### Crystals of space group P4/mmm, degree of spin polarisation near the Fermi level, density of states near the Fermi level and Fermi velocity from calculation

Listed are 7 crystals of space group P4/mmm with their degree of spin polarisation near the Fermi level, density of states near the Fermi level and Fermi velocity, as calculated with revTPSS in VASP 6.6.1. The crystal structures were relaxed beforehand with PBE.

```
crystal  degree of spin polarisation (%)  DOS within 0.2 eV of the Fermi level (states/eV per atom)  mean Fermi velocity (×10⁵ m/s)
Mn2ZnCu                             50.5                                                      0.798                            3.49
AlFe2Co                             72.8                                                      0.744                            2.53
Fe2CoSi                             60.8                                                      0.741                            2.24
InFe2Co                             47.4                                                      0.714                            2.98
GaFe2Co                             71.0                                                      0.657                            2.53
CoCu2Sn                              5.8                                                      0.621                            3.90
Al2CoNi                             29.2                                                      0.406                            5.54
```

Degree of spin polarisation near the Fermi level and Fermi velocity tend to move in opposite directions, a higher degree of spin polarisation near the Fermi level mostly going with a lower Fermi velocity. The tendency does not hold for AlFe2Co and Fe2CoSi: the degree of spin polarisation near the Fermi level of AlFe2Co is higher (72.8 % against 60.8 %), while its Fermi velocity is higher (2.53 ×10⁵ m/s against 2.24 ×10⁵ m/s). The series AlFe2Co 72.8 %, GaFe2Co 71.0 %, InFe2Co 47.4 %, differing by one element down a group, shows a degree of spin polarisation near the Fermi level falling at every step. Among these crystals the degree of spin polarisation near the Fermi level is highest for AlFe2Co (72.8 %) and lowest for CoCu2Sn (5.8 %).